Point defects in crystals that contain cadmium: distance to the site's neighbours and density of states near the Fermi level

Here you will find 7 point defects in crystals that contain cadmium, each with its distance to the site's neighbours and density of states near the Fermi level. None of these values are measured. They come from PBE calculations run in GPAW 26.7.0.

```
crystal     crystal structure                                            defect  mean distance to neighbours (Å)  DOS within 0.4 eV of the Fermi level (states/eV per atom)
Cd3Se2S                 P-3m1                        In-doped, cell of 24 atoms                           2.8388                                                      0.084
CdGeN2                    R3m                        In-doped, cell of 28 atoms                           2.1443                                                      0.082
LiCd                  WC type                        Ga-doped, cell of 36 atoms                           2.9899                                                      0.382
Al7Cd                    P2/m                                          7.14% Zn                           2.8865                                                      0.396
Li2CdSiGe2                R3m                        Pb-doped, cell of 24 atoms                           3.1092                                                      0.277
Ca2CdGe                  Fmmm                                          6.25% Hf                           3.3606                                                      0.452
Cd                        hcp  6.25% Ag, +2% biaxial strain in the (0001) plane                           3.1212                                                      0.328
```

As a rule, the distance to the site's neighbours is larger where the density of states near the Fermi level is higher. This is a tendency, not a strict law. Al7Cd with 7.14% Zn and Pb-doped Li2CdSiGe2 are an example where the tendency fails: the density of states near the Fermi level of Al7Cd with 7.14% Zn is higher (0.396 states/eV per atom against 0.277 states/eV per atom), and still its distance to the site's neighbours, 2.8865 Å, is smaller than the 3.1092 Å found for Pb-doped Li2CdSiGe2. The largest distance to the site's neighbours here is that of Ca2CdGe with 6.25% Hf, 3.3606 Å, and the smallest is that of In-doped CdGeN2, 2.1443 Å.